Films that contain germanium: work function and density of states near the Fermi level

For 11 films that contain germanium, the work function and density of states near the Fermi level were computed at the PBE level in VASP and are listed here. The crystal structures had been relaxed with PBEsol before these calculations.

| crystal | crystal structure | film | work function (eV) | DOS within 0.2 eV of the Fermi level (states/eV per atom) |
|---|---|---|---|---|
| CoNiSi2Ge2(11-20) | R3m | 5.8 Å | 4.73 | 0.66 |
| MoSiGe(100) | I4mm | 8.1 Å | 4.72 | 0.63 |
| NiIrGe2(010) | P2_1/m | 5.4 Å | 4.69 | 0.48 |
| MnAlGe(100) | P4/nmm | 5.8 Å | 4.55 | 0.75 |
| TaSiGe(0001) | – | 9 Å, Si at the surface | 4.34 | 0.78 |
| WSiGe(110) | I4mm | 11.5 Å | 4.32 | 0.61 |
| CoRuSiGe(100) | – | 14 Å, Ge at the surface | 4.32 | 0.53 |
| Si2GeC(100) | P-4m2 | 15.6 Å | 4.30 | 0.11 |
| HfTiSi2Ge2(100) | C2 | 6.5 Å | 4.13 | 0.58 |
| MgMn2AlGe2(001) | – | 12 Å, Mg at the surface | 3.64 | 0.40 |
| CaNiGeH(100) | P4/nmm | 5.9 Å | 3.24 | 0.22 |

In most cases, the crystals with the higher density of states near the Fermi level also showed the larger work function. An exception to this was found in TaSiGe(0001) compared with MoSiGe(100): 0.78 states/eV per atom against 0.63 states/eV per atom for the density of states near the Fermi level, which is higher for TaSiGe(0001), but 4.34 eV against 4.72 eV for the work function, which is smaller for TaSiGe(0001). WSiGe(110) and NiIrGe2(010) also went against the trend: WSiGe(110) had the higher density of states near the Fermi level (0.61 states/eV per atom against 0.48 states/eV per atom), yet its work function was smaller than that of NiIrGe2(010) (4.32 eV against 4.69 eV).